Films with (010) faces: electron affinity, ionisation energy and band gap

Each of the 8 films with (010) faces in the table was calculated with LDA in SIESTA 5.4.2, and the table gives the resulting electron affinity, ionisation energy and band gap. All crystals were first relaxed with PBEsol, and the calculations were then performed on the relaxed structures.

\begin{tabular}{lrrrrr}
\hline
crystal & crystal structure & film & electron affinity (eV) & ionisation energy (eV) & band gap (eV) \\
\hline
Si5Sn(010) & Imm2 & 17.8 Å, H-capped & 3.946 & 4.38 & 0.4 \\
CsPbBr3(010) & Pnma & 9.1 Å & 2.769 & 5.88 & 3.1 \\
ZnCdSe2(010) & Cm & 6.2 Å & 3.911 & 5.96 & 2.1 \\
K4NaCl5(010) & Immm & 12.3 Å & 1.260 & 6.24 & 5.0 \\
ZnCd3Se2S2(010) & Cm & 10.3 Å & 4.244 & 6.02 & 1.8 \\
NaLiS2(010) & C2/m & 9.2 Å & 3.695 & 4.87 & 1.2 \\
Ge3TeSeS(010) & Cm & 5.9 Å & 4.412 & 5.00 & 0.6 \\
AuBiO3(010) & Ama2 & 13.2 Å & 4.992 & 5.68 & 0.7 \\
\hline
\end{tabular}

As a rule, though not without exceptions, the electron affinity is smaller for crystals whose band gap is larger. The tendency does not hold for AuBiO3(010) and Si5Sn(010). Although the band gap of AuBiO3(010) is larger (0.7 eV compared with 0.4 eV), its electron affinity of 4.992 eV is larger than the 3.946 eV of Si5Sn(010). In electron affinity, the table spans from K4NaCl5(010), at 1.260 eV, up to AuBiO3(010), at 4.992 eV.